Computed formation energy and volume per atom of crystals of space group P-3m1

For 16 crystals of space group P-3m1, the table reports formation energy and volume per atom. All entries come from LDA calculations run in GPAW 26.7.0.

| crystal | formation energy (eV/atom) | volume per atom (Å³) |
|---|---|---|
| NaAg2Au2P4 | 0.03 | 19.94 |
| NaCu2Au2P4 | 0.00 | 18.38 |
| BaHg2P2 | −0.47 | 24.33 |
| TaAsBr | −0.55 | 19.73 |
| Ca3CdHg2 | −0.58 | 24.84 |
| MoTeS | −0.65 | 20.20 |
| Zn2Ga2S5 | −0.66 | 16.66 |
| Al3CoNi2 | −0.67 | 11.28 |
| Ti3C2 | −0.80 | 11.46 |
| SrAu2SnO4 | −1.24 | 16.36 |
| HfMoN2 | −1.25 | 10.44 |
| Mg2CdO3 | −2.41 | 10.17 |
| Y2MnNiO6 | −2.67 | 11.62 |
| Sc2GaInO6 | −2.82 | 11.73 |
| LaSc2BiO6 | −3.18 | 14.21 |
| LaLuSc2O6 | −3.79 | 13.45 |

Ca3CdHg2 has the largest volume per atom in the table, at 24.84 Å³, and Mg2CdO3 the smallest, at 10.17 Å³. In general, a larger volume per atom goes with a higher formation energy in this table. LaSc2BiO6 and Al3CoNi2 run against this tendency: LaSc2BiO6 has the larger volume per atom of the two (14.21 Å³ against 11.28 Å³), yet its formation energy is lower (−3.18 eV/atom against −0.67 eV/atom). Mean volume per atom: 20.88 Å³ for the 3 crystals that contain phosphorus, 14.78 Å³ for the others. Close in volume per atom, at 11.46 Å³ and 11.62 Å³, the crystals Ti3C2 and Y2MnNiO6 still differ markedly in formation energy, with −0.80 eV/atom and −2.67 eV/atom.